Using VASP, I obtained the transverse speed of sound and volume per atom of 7 crystals that contain gallium at the PBE level. These calculated values are listed in the table.

| crystal | structure | transverse speed of sound (km/s) | volume per atom (Å³) |
|---|---|---|---|
| Ga3SbP2 | Imm2 | 3.011 | 23.57 |
| Ga2AsN | P-4m2 | 2.852 | 17.13 |
| Sc3AlGa2N6 | C2/m | 4.623 | 10.44 |
| AlGaIn2AsP3 | Pmm2 | 2.950 | 24.19 |
| Ga4SbAsP2 | Cm | 2.945 | 23.72 |
| Al2Ga2SbAs2P | P2 | 3.009 | 24.43 |
| AlGaSbP | R3m | 2.996 | 25.47 |

In this set, the volume per atom is largest for AlGaSbP and smallest for Sc3AlGa2N6, at 25.47 Å³ and 10.44 Å³ respectively. In this table I find no clear relation between the transverse speed of sound and the volume per atom.